We ran MACE-MPA-0 calculations in MACE on 10 films with (10-10) faces, and what you see in the table are the resulting surface energy and mean nearest-neighbour distance.

```
crystal,crystal structure,film,surface energy (J/m²),mean nearest-neighbour distance (Å)
Ta2C(10-10),CdI2 type,10.7 Å,3.20,2.153
ZrOs2(10-10),P6_3/mmc,9.0 Å,2.41,2.652
WN(10-10),wurtzite,9.9 Å,1.82,2.006
AlN(10-10),P6_3/mmc,5.7 Å,1.69,1.869
AlNi(10-10),R-3m,3.9 Å,1.62,2.402
Y2CO(10-10),R-3m,5.0 Å,1.57,2.243
Pt2Ge(10-10),P-62m,11.7 Å,1.22,2.496
AuPt(10-10),R-3m,6.6 Å,1.22,2.765
ZnAl2(10-10),CdI2 type,7.3 Å,0.76,2.703
CuAu5Sn6(10-10),P-3m1,3.8 Å,0.42,2.756
```

Now compare mean nearest-neighbour distance with surface energy: crystals with a larger mean nearest-neighbour distance mostly have a lower surface energy. If you compare ZrOs2(10-10) with Y2CO(10-10), it goes against the trend. ZrOs2(10-10) has the larger mean nearest-neighbour distance (2.652 Å against 2.243 Å), and still its surface energy (2.41 J/m²) is higher than that of Y2CO(10-10) (1.57 J/m²). Among these crystals, Ta2C(10-10) has the highest surface energy, 3.20 J/m², while CuAu5Sn6(10-10) has the lowest, 0.42 J/m².